For 10 crystals of space group P4/mmm that contain tungsten the table gives mean nearest-neighbour distance and density. The numbers were calculated with PBE, run in GPAW 26.7.0.

| crystal | mean nearest-neighbour distance (Å) | density (g/cm³) |
|---|---|---|
| PdW | 2.726 | 15.652 |
| TiTaW2 | 2.784 | 14.911 |
| CuW | 2.645 | 14.566 |
| NbW3C4 | 2.187 | 13.508 |
| TaCo6W | 2.536 | 12.583 |
| HfWO4 | 2.153 | 11.227 |
| WMoSi2Ge2 | 2.647 | 9.180 |
| VWSi4 | 2.565 | 7.212 |
| Al5CuRuW | 2.646 | 6.955 |
| TiAl6W | 2.703 | 5.283 |

Knowing the mean nearest-neighbour distance here tells you little about the density. The mean nearest-neighbour distance spans from HfWO4, at 2.153 Å, to TiTaW2, at 2.784 Å. The mean nearest-neighbour distance barely separates CuW (2.645 Å) from Al5CuRuW (2.646 Å). The density does: 14.566 g/cm³ against 6.955 g/cm³.